Calculated band gap, effective electron mass and formation energy for crystals that contain zirconium

This table lists the band gap, effective electron mass and formation energy of 19 crystals that contain zirconium. All values were calculated with PBE in GPAW.

| crystal | band gap (eV) | electron mass (mₑ) | formation energy (eV/atom) |
|---|---|---|---|
| Zr2HfSnO8 (Amm2) | 2.779 | 0.545 | -2.928 |
| ZrHf2Si4SnO16 (Immm) | 2.143 | 0.620 | -2.595 |
| Sr2ZrPbO6 (C2/m) | 2.055 | 0.385 | -2.503 |
| ZrHfTiSiO8 (I-4m2) | 3.691 | 1.781 | -3.120 |
| Zr3Hf2O10 (C2/m) | 3.406 | 0.905 | -3.385 |
| ZrHfSiGeO8 (I-4m2) | 4.581 | 0.760 | -2.804 |
| Zr2PdPtSiGe (Pmm2) | 0.772 | 0.794 | -0.897 |
| ZrSn3S8 (R-3m) | 0.661 | 0.479 | -0.632 |
| Zr3Si3N8 (P-6) | 2.115 | 0.458 | -1.048 |
| ZrHf2MoO8 (Amm2) | 0.779 | 1.153 | -2.942 |
| SrZrSnPbO6 (Pm) | 2.392 | 0.447 | -2.327 |
| ZrHfGeSnO8 (I-4) | 3.306 | 0.532 | -2.505 |
| BaSrZrHfO6 (F-43m) | 3.417 | 0.499 | -3.284 |
| ZrHf2TiO8 (P2) | 2.999 | 0.956 | -3.336 |
| BaZrAl2O6 (P4/mmm) | 1.691 | 0.625 | -2.803 |
| ZrHfO4 (P2_1/m) | 4.257 | 0.906 | -3.415 |
| ZrO2 (P4_2/nmc) | 4.055 | 0.805 | -3.419 |
| Zr2TiSiO8 (C2/m) | 1.498 | 1.057 | -2.978 |
| Zr2HfO6 (P-3m1) | 3.391 | 0.906 | -3.386 |

Crystals with a larger effective electron mass tend to have a lower formation energy. Take ZrHfTiSiO8 and ZrO2. The effective electron mass of ZrHfTiSiO8 is larger, 1.781 mₑ against 0.805 mₑ. But its formation energy is higher, -3.120 eV/atom against -3.419 eV/atom. Measured band gaps are usually larger than those calculated with PBE.